**Crystals that contain scandium and their volume per atom and density**

We calculated the volume per atom and density of 10 crystals that contain scandium with MACE-MPA-0+D3(BJ), using MACE, and collected the results in the table. The formula alone determines the mean atomic mass, so that column is not a result of the calculations.

<table>
<tr><th>crystal</th><th>volume per atom (Å³)</th><th>mean atomic mass (u)</th><th>density (g/cm³)</th></tr>
<tr><td>ScN (zinc blende)</td><td>14.4</td><td>29</td><td>3.399</td></tr>
<tr><td>KScO2 (I4_1/amd)</td><td>13.9</td><td>29</td><td>3.458</td></tr>
<tr><td>NaScHf2O6 (Amm2)</td><td>13.6</td><td>52</td><td>6.350</td></tr>
<tr><td>CuScO2 (R-3m)</td><td>12.8</td><td>35</td><td>4.555</td></tr>
<tr><td>ScGaN2 (P3m1)</td><td>12.7</td><td>36</td><td>4.672</td></tr>
<tr><td>La2Y2Sc3AlO12 (P-4)</td><td>12.2</td><td>40</td><td>5.511</td></tr>
<tr><td>ScN (rock salt)</td><td>11.2</td><td>29</td><td>4.368</td></tr>
<tr><td>Sc5GaN6 (P4/mmm)</td><td>11.0</td><td>32</td><td>4.768</td></tr>
<tr><td>ScGaN2 (P4/mmm)</td><td>10.5</td><td>36</td><td>5.619</td></tr>
<tr><td>Sc2AlGaN4 (Imm2)</td><td>10.2</td><td>30</td><td>4.936</td></tr>
</table>

In most cases a crystal with a higher density than another also has a higher mean atomic mass. CuScO2 and Sc2AlGaN4 break the rule: Sc2AlGaN4 has a higher density (4.936 g/cm³ against 4.555 g/cm³) and still a lower mean atomic mass (30 u against 35 u). Although the atoms of CuScO2 are heavier than those of Sc2AlGaN4, it is the less dense of the two, because its volume per atom of 12.8 Å³ is larger than the 10.2 Å³ of Sc2AlGaN4.